# Computed elastic constant C12 and effective hole mass for a set of crystals of two elements

For each of 9 crystals of two elements, the table gives the elastic constant C12 and effective hole mass as calculated with r2SCAN in VASP.

| crystal | structure | C12 (GPa) | hole mass (mₑ) |
|---|---|---|---|
| BeS | wurtzite | 56.08 | 0.6 |
| CaSe | rock salt | 19.60 | 0.4 |
| GeS2 | P3_121 | 24.34 | 1.2 |
| HfO2 | P4_2/mnm | 206.36 | 1.9 |
| SiO2 | P4_12_12 | 5.44 | 1.9 |
| SrO | rock salt | 47.95 | 0.9 |
| Cu2S | Pn-3m | 70.96 | 0.6 |
| GeC | P3m1 | 88.72 | 0.4 |
| AgBr | rock salt | 35.58 | 0.6 |

No clear relation between effective hole mass and elastic constant C12 appears in this table. Of the crystals listed, HfO2 has the highest elastic constant C12 (206.36 GPa) and SiO2 the lowest (5.44 GPa).